Calculations with PBE in CP2K gave minimum direct gap and effective hole mass for 17 crystals of four elements. The table collects the results. Before these calculations, all structures were relaxed with PBEsol. Mean atomic masses come from the chemical formula alone.

\begin{tabular}{lrrrr}
\hline
crystal & structure & minimum direct gap (eV) & hole mass (mₑ) & mean atomic mass (u) \\
\hline
AlGa4In2P7 & Imm2 & 1.35 & 0.245 & 53.74 \\
NbGaPb2O6 & Amm2 & 1.94 & 0.507 & 67.30 \\
Y2ScInN4 & R-3m & 1.48 & 0.554 & 49.20 \\
Y2ScInN4 & Cm & 1.35 & 0.591 & 49.20 \\
YAl3In2N6 & P3m1 & 1.65 & 0.645 & 40.29 \\
Sc2Al2InN5 & R-3m & 2.33 & 0.653 & 32.87 \\
Sc2Ga2InN5 & R-3m & 2.20 & 0.703 & 41.42 \\
Ba2Ca3As2O2 & I4/mmm & 1.15 & 0.857 & 64.08 \\
LaLuAl2O6 & I-42m & 3.81 & 1.062 & 46.38 \\
KInBrCl & P4mm & 2.88 & 1.127 & 67.32 \\
BaSn2PbO6 & Amm2 & 1.67 & 1.415 & 67.79 \\
Hf2SiSnO8 & Immm & 2.05 & 1.608 & 52.65 \\
SrSc2TiO6 & Imm2 & 2.98 & 1.684 & 32.14 \\
YGa2InO6 & P-3m1 & 2.24 & 1.984 & 43.92 \\
Si2GeSnO8 & C2 & 3.45 & 3.054 & 31.29 \\
BaSc2Si2O8 & P-3 & 4.80 & 5.779 & 31.65 \\
SrAlInO4 & R3m & 2.21 & 6.455 & 41.92 \\
\hline
\end{tabular}

The effective hole mass ranges from 0.245 mₑ for AlGa4In2P7 to 6.455 mₑ for SrAlInO4. A larger effective hole mass mostly goes with a larger minimum direct gap. This is a tendency, not a strict rule. Compare Ba2Ca3As2O2 with NbGaPb2O6. The effective hole mass of Ba2Ca3As2O2 is larger: 0.857 mₑ against 0.507 mₑ. The minimum direct gap of Ba2Ca3As2O2 is smaller: 1.15 eV against 1.94 eV. Split the table by whether the crystals contain silicon. The 3 that do have a mean effective hole mass of 3.480 mₑ. The others have a mean of 1.320 mₑ.